Sheets that contain chlorine: mean nearest-neighbour distance and band gap

For 9 sheets that contain chlorine, we calculate the mean nearest-neighbour distance and band gap with PBEsol, running the calculations in GPAW, and collect the results in the table below.

```
crystal     mean nearest-neighbour distance (Å)  band gap (eV)
YCl                                      2.7397            0.0
Ti4BrN4Cl3                               2.1507            0.5
Zr4BrN4Cl3                               2.2948            1.8
Cr2BrCl5                                 2.3435            1.7
CrCoS2Cl2                                2.2728            0.0
Hf2PSe2Cl                                2.5645            0.0
Hf2PSeSCl                                2.5405            0.2
Hf4BrN4Cl3                               2.2845            2.0
CuCl2                                    2.2532            0.0
```

The mean band gap reaches 1.5 eV in the 4 crystals that contain bromine and 0.0 eV in the remaining crystals. Knowing the band gap of a crystal here tells us little about its mean nearest-neighbour distance.